### Computed densities of states near the Fermi level for a set of crystals of space group R3m that contain oxygen

Calculated values of the densities of states near the Fermi level are presented for 6 crystals of space group R3m that contain oxygen. The calculations were carried out with VASP at the LAK level. All structures had been optimised with r2SCAN before the present calculations. Unlike the other columns, the mean atomic mass is determined by the formula and not by calculation.

```
crystal,DOS within 0.2 eV of the Fermi level (states/eV per atom),mean atomic mass (u)
LiTiO2,0.40,21.7
NaTiO2,0.49,25.7
ScTiO3,0.48,28.2
TiCuO2,0.49,35.9
KLiBi2O6,1.05,56.0
TiBiO3,0.66,61.0
```

Across the table, the density of states near the Fermi level spans from 0.40 states/eV per atom in LiTiO2 up to 1.05 states/eV per atom in KLiBi2O6. On the whole, the data show a positive tendency, with a higher density of states near the Fermi level mostly found alongside a higher mean atomic mass. One exception is ScTiO3 relative to NaTiO2. The mean atomic mass is 28.2 u for ScTiO3 and 25.7 u for NaTiO2, but the density of states near the Fermi level of ScTiO3, 0.48 states/eV per atom, is lower than the 0.49 states/eV per atom of NaTiO2.